The table holds calculated band gap and density. It covers 14 crystals of space group P-4m2. The method is r2SCAN, and the program is the unnamed code. Mean atomic masses were not calculated by the method. They are taken from the formula.

<table>
<tr><th>crystal</th><th>band gap (eV)</th><th>density (g/cm³)</th><th>mean atomic mass (u)</th></tr>
<tr><td>NbGaO4</td><td>2.68</td><td>6.123</td><td>38</td></tr>
<tr><td>ZrSi3O8</td><td>5.21</td><td>2.118</td><td>25</td></tr>
<tr><td>Ti3C2F</td><td>0.00</td><td>4.473</td><td>31</td></tr>
<tr><td>GePb4C3</td><td>0.00</td><td>8.929</td><td>117</td></tr>
<tr><td>ZrTiO4</td><td>2.81</td><td>5.315</td><td>34</td></tr>
<tr><td>Hg2TeS</td><td>0.00</td><td>7.613</td><td>140</td></tr>
<tr><td>Ga2SbP</td><td>0.49</td><td>4.993</td><td>73</td></tr>
<tr><td>Cs3RbPt2Cl12</td><td>2.25</td><td>4.003</td><td>72</td></tr>
<tr><td>Zr2In3Au3</td><td>0.00</td><td>11.560</td><td>140</td></tr>
<tr><td>NbInO4</td><td>2.39</td><td>6.697</td><td>45</td></tr>
<tr><td>La2AgAuSb4</td><td>0.00</td><td>8.338</td><td>134</td></tr>
<tr><td>Li2CuAgS2</td><td>0.56</td><td>4.287</td><td>42</td></tr>
<tr><td>GeSnC2</td><td>1.56</td><td>6.424</td><td>54</td></tr>
<tr><td>Sc2Al3Pd3</td><td>0.00</td><td>6.191</td><td>61</td></tr>
</table>

For the 4 crystals that contain oxygen, the band gap averages 3.27 eV. For all others it averages 0.49 eV. Crystals with a larger band gap mostly have a lower mean atomic mass. Cs3RbPt2Cl12 and Ti3C2F are one exception to this. The band gap of Cs3RbPt2Cl12 is larger (2.25 eV against 0.00 eV). Its mean atomic mass is higher (72 u against 31 u).